For 9 point defects in crystals that contain strontium, the table gives the defect formation energy and maximum shift of a host atom. These are calculated values, obtained with PBE in CP2K.

```
crystal     crystal structure                                     defect  defect formation energy (eV)  max. shift of a host atom (Å)
SrPd2             cubic Laves               Pd vacancy, cell of 23 atoms                           1.7                          0.039
SrPtAs               P6_3/mmc               Pt vacancy, cell of 23 atoms                           1.0                          0.052
BaSrF4                   R-3m        Sr-on-Ba antisite, cell of 24 atoms                          −0.1                          0.092
SrCaTi2O6               I-42m        Sr-on-Ca antisite, cell of 40 atoms                           0.0                          0.106
SrCaRu2O6                Amm2  O vacancy (site 4 of 4), cell of 29 atoms                           3.4                          0.170
SrTiO3                 I4/mcm               Sr vacancy, cell of 39 atoms                           8.4                          0.172
Sr2CuO3                  Immm               Sr vacancy, cell of 29 atoms                           5.5                          0.220
SrSiN2                 P2_1/c               Sr vacancy, cell of 31 atoms                           5.2                          0.359
BaSr2Ti3O9             P4/mmm           O interstitial, cell of 31 atoms                           4.6                          0.476
```

By and large, the defect formation energy and the maximum shift of a host atom rise together here: where the defect formation energy is higher, the maximum shift of a host atom is usually larger too. Compare the Sr vacancy in SrTiO3 with the O interstitial in BaSr2Ti3O9. The defect formation energy is 8.4 eV for the Sr vacancy in SrTiO3 and 4.6 eV for the O interstitial in BaSr2Ti3O9, so the Sr vacancy in SrTiO3 has the higher defect formation energy. Even so, its maximum shift of a host atom is smaller: 0.172 Å against 0.476 Å. There is also an exception in the Pd vacancy in SrPd2 relative to the Sr-on-Ba antisite in BaSrF4. Its defect formation energy of 1.7 eV is higher than the −0.1 eV of the Sr-on-Ba antisite in BaSrF4, but its maximum shift of a host atom of 0.039 Å is smaller than the Sr-on-Ba antisite in BaSrF4's 0.092 Å. The defect formation energy spans a range from −0.1 eV for the Sr-on-Ba antisite in BaSrF4 up to 8.4 eV for the Sr vacancy in SrTiO3, which mark the lowest and highest values in the set.

All defects here carry no charge. Their energies refer to atoms exchanged with the pure elements.